This table holds the density of states near the Fermi level and work function that I calculated for 9 films with (100) faces. The calculations were done with PBEsol in GPAW.

| crystal | crystal structure | film | DOS within 0.2 eV of the Fermi level (states/eV per atom) | work function (eV) |
|---|---|---|---|---|
| Co2AuRe3B3(100) | – | 8 Å, Au at the surface | 0.655 | 5.38 |
| Pd2TeSe3(100) | P2_1 | 6.3 Å | 0.253 | 4.88 |
| NbVS4(100) | Cmmm | 16.4 Å | 0.733 | 5.30 |
| TiSi(100) | – | 10 Å, Si at the surface | 0.573 | 3.00 |
| NbW3Mo(100) | – | 13 Å, Nb at the surface | 0.694 | 3.73 |
| CeRu2Si2(100) | I4/mmm | 4.2 Å | 0.795 | 4.47 |
| TaNbAsP(100) | Imm2 | 11.8 Å | 0.456 | 4.75 |
| InAgBi(100) | Imm2 | 4.8 Å | 0.321 | 3.99 |
| Zr3TaZnPt(100) | – | 11 Å, Ta at the surface | 1.234 | 3.76 |

The largest value of density of states near the Fermi level in this set, 1.234 states/eV per atom, is that of Zr3TaZnPt(100). The smallest, 0.253 states/eV per atom, is that of Pd2TeSe3(100). Comparing the work function with the density of states near the Fermi level, I find no consistent pattern. NbW3Mo(100) and Zr3TaZnPt(100) have nearly the same work function (3.73 eV and 3.76 eV), but clearly different densities of states near the Fermi level: 0.694 states/eV per atom and 1.234 states/eV per atom.